## Calculated band gap and mean nearest-neighbour distance for a set of single layers

For each of 11 single layers, we calculated the band gap and mean nearest-neighbour distance with optB88-vdW, using SIESTA.

| crystal | band gap (eV) | mean nearest-neighbour distance (Å) |
|---|---|---|
| SnO2 | 2.4 | 2.14 |
| SnS2 | 1.4 | 2.63 |
| ZrHfP2ICl | 1.2 | 2.63 |
| SnSe2 | 0.7 | 2.78 |
| NiICl | 0.2 | 2.56 |
| FeCoPI | 0.0 | 2.28 |
| WMoTe2S2 | 0.0 | 2.57 |
| CrCoS2Cl2 | 0.0 | 2.32 |
| ZrHfBi2ICl | 0.0 | 2.79 |
| TiSnSe4 | 0.0 | 2.63 |
| TaS2 | 0.0 | 2.49 |

Set against the band gap, the mean nearest-neighbour distance of these crystals shows no evident trend. Of all the crystals in the table, ZrHfBi2ICl has the largest mean nearest-neighbour distance (2.79 Å) and SnO2 has the smallest mean nearest-neighbour distance (2.14 Å).